The table lists change in volume per atom and distance to the site's neighbours for 14 point defects in crystals that contain indium. All values were calculated with PBEsol in SIESTA.

```
crystal,crystal structure,defect,change in volume (%),mean distance to neighbours (Å)
LiInO,Cmmm,"Mg-doped, −0.8% biaxial strain in the (110) plane, cell of 24 atoms",-0.3,1.9330
LiInTl2F6,Fm-3m,"Sn-doped, cell of 40 atoms",0.9,2.1675
Li4La2InTl,R-3m,"Si-doped, cell of 32 atoms",-2.0,2.9942
Ga4InAs3P2,R3m,8.33% Bi,1.7,2.6856
GaInTe2,I4/mcm,"I-doped, cell of 32 atoms",1.7,2.8151
In3Pt2Sn,R3m,8.33% Ag,-1.0,2.7982
Sc3In2N5,C2/m,"Ca-doped, cell of 30 atoms",1.6,2.3722
In5SbAs4,R3m,20% Mg,-1.0,2.6374
In6SbAs5,Pm,8.33% Cd,-0.4,2.6388
GaInP2,P3m1,"Hg-doped, cell of 36 atoms",0.7,2.5241
YIn3N4,Pm-3m,25% C,2.0,2.3863
Li2InNi,F-43m,25% Co,0.3,2.6626
AlInSbP,P3m1,11.1% Mg,-1.1,2.6563
In2SbP,R3m,14.3% S,1.2,2.7224
```

Compare distance to the site's neighbours with change in volume per atom. No clear pattern emerges in this table. At the top of the range is YIn3N4 with 25% C, with the largest change in volume per atom: 2.0 %. At the bottom is Si-doped Li4La2InTl, with -2.0 %.